These 7 crystals of space group Immm are listed with their net spin moment per atom and volume per atom, which we calculated with PBE+U in VASP. A note on the mass column. No calculation is needed for it. It comes from the chemical formula alone.

```
crystal    net moment per atom (μB)  volume per atom (Å³)  mean atomic mass (u)
EuPdGe2                       1.773                  21.3                 100.9
Ba3Mn2O5                      0.906                  17.5                  60.2
Sr3Mn2O5                      0.900                  15.3                  45.3
SrCr4CdO8                     0.857                  13.6                  38.3
Ca3Mn2O5                      0.829                  13.2                  31.0
GdCr6Ga6                      0.521                  14.9                  68.3
EuFe6Re6                      0.391                  15.0                 123.4
```

Now compare volume per atom and net spin moment per atom. Crystals with a larger volume per atom mostly have a larger net spin moment per atom as well. This is a tendency, not a strict rule. Here is a case that breaks the rule. EuFe6Re6 has a volume per atom of 15.0 Å³, SrCr4CdO8 one of 13.6 Å³. So the volume per atom is larger for EuFe6Re6. Its net spin moment per atom is 0.391 μB, though, and that is smaller than 0.857 μB for SrCr4CdO8. Which crystal has the largest volume per atom? It is EuPdGe2, at 21.3 Å³. The smallest belongs to Ca3Mn2O5, at 13.2 Å³.